For 10 crystals of space group Fd-3m, volume per atom and maximum atomic spin moment were calculated with PBEsol using Quantum ESPRESSO 7.5 and are tabulated below.

| crystal | volume per atom (Å³) | max. spin moment of an atom (μB) |
|---|---|---|
| Rh3O4 | 11.427 | 1.196 |
| MnO2 | 10.711 | 2.494 |
| Co | 10.983 | 1.857 |
| CoNi | 10.359 | 1.681 |
| VO2 | 10.735 | 0.109 |
| Fe3N4 | 8.614 | 1.404 |
| FeNi | 10.833 | 2.544 |
| Fe3S4 | 14.187 | 1.548 |
| TiCrN2 | 8.898 | 1.965 |
| MnS2 | 17.086 | 2.626 |

These entries show no clear dependence of the maximum atomic spin moment on the volume per atom.